### Effective electron mass, band gap and effective hole mass for crystals that contain oxygen

Calculated effective electron mass, band gap and effective hole mass for 6 crystals that contain oxygen are given in the table. The calculations used LDA as implemented in CP2K 2026.2. The geometries used here come from an earlier relaxation with PBE. With LDA, calculated band gaps tend to be smaller than the measured values.

```
crystal     structure  electron mass (mₑ)  band gap (eV)  hole mass (mₑ)
Cu3AgO2          R-3m                 0.9          0.625            0.55
ZrTi2Pb3O9       P4mm                 0.9          1.796            0.56
Sc2ZnO4        spinel                 0.4          2.830            0.93
Mg3Zn2O5         R-3m                 0.3          2.061            1.16
La2O3            Ia-3                 0.6          3.380            1.74
ZrO2             Pbcn                 1.4          4.095            2.41
```

The band gap and the effective hole mass broadly rise together. Crystals with a larger band gap mostly also have a larger effective hole mass. Compare Sc2ZnO4 with Mg3Zn2O5. The band gap is 2.830 eV for Sc2ZnO4 and 2.061 eV for Mg3Zn2O5, so it is larger for Sc2ZnO4, yet the effective hole mass of Sc2ZnO4, 0.93 mₑ, is smaller than the 1.16 mₑ of Mg3Zn2O5.